### Minimum direct gap and density across crystals that contain nitrogen

This table lists 12 crystals that contain nitrogen. For each one it gives the minimum direct gap and density. All values were calculated with optB88-vdW in CP2K.

```
crystal            minimum direct gap (eV)  density (g/cm³)
InAlN2 (P-4m2)                       1.046              5.4
Si3Ge3N8 (P-6)                       3.039              4.2
GaAlN2 (P3m1)                        2.661              4.6
GeSnN2 (I-42d)                       0.737              6.0
HfBrN (Pmmn)                         2.299              7.1
CdCN2 (R-3m)                         2.288              4.7
Al3Ga2InN6 (P3m1)                    1.231              4.9
Li2CN2 (I4/mmm)                      3.632              1.5
InAlN2 (P3m1)                        0.858              5.3
CaCN2 (R-3m)                         4.313              2.3
Si2PbN4 (P2_1/m)                     1.035              5.7
CuBC4N4 (P-43m)                      3.459              1.9
```

For the minimum direct gap, the two ends are CaCN2 at 4.313 eV and GeSnN2 at 0.737 eV. The minimum direct gap and the density mostly pull in opposite directions. The crystals with the larger minimum direct gap tend to have the lower density. Here's an exception. The minimum direct gap of HfBrN, 2.299 eV, is larger than the 0.858 eV of InAlN2 (P3m1). Even so, the density of HfBrN is higher: 7.1 g/cm³, where InAlN2 (P3m1) has 5.3 g/cm³. Now group them. Crystals that contain carbon: 4 of them, mean minimum direct gap 3.423 eV. All the others: mean minimum direct gap 1.613 eV.